Volume per atom, density and formation energy of crystals of four elements: calculated values

Below are 10 crystals of four elements. Their volume per atom, density and formation energy were computed at the AM05 level with Quantum ESPRESSO 7.5. Note on the mass column: it comes from the formula alone, not from the calculations.

```
crystal     structure  volume per atom (Å³)  mean atomic mass (u)  density (g/cm³)  formation energy (eV/atom)
GaInBiAs          R3m                  30.1                117.11              6.5                     -0.0868
GaInSbAs          R3m                  28.5                 95.31              5.5                     -0.1803
Mg2Hg2SeS3       P3m1                  25.1                 78.12              5.2                     -0.6895
Ga4SbAsP2       P-42m                  22.8                 67.19              4.9                     -0.2724
Sr2VReS6        Fm-3m                  20.1                 60.48              5.0                     -0.9181
BaSrPb2O6        Imm2                  15.4                 73.53              7.9                     -1.6924
Cs2TaNbO6      P4/mmm                  13.8                 63.57              7.7                     -2.2936
TaMoAsC          P3m1                  13.3                 90.96             11.4                     -0.2115
K2TaNbO6       P4/mmm                  12.7                 44.80              5.9                     -2.5561
TaMoCO           P3m1                  10.7                 76.23             11.9                     -0.8030
```

There is a general trend between the mean atomic mass and the formation energy. It is not strict, but a higher mean atomic mass mostly means a higher formation energy. An example against the trend is TaMoCO compared with Ga4SbAsP2. With 76.23 u against 67.19 u, TaMoCO has the higher mean atomic mass. Its formation energy, however, is lower: -0.8030 eV/atom against -0.2724 eV/atom. Of all the crystals, GaInBiAs has the highest formation energy, with -0.0868 eV/atom. At the other end stands K2TaNbO6, with -2.5561 eV/atom.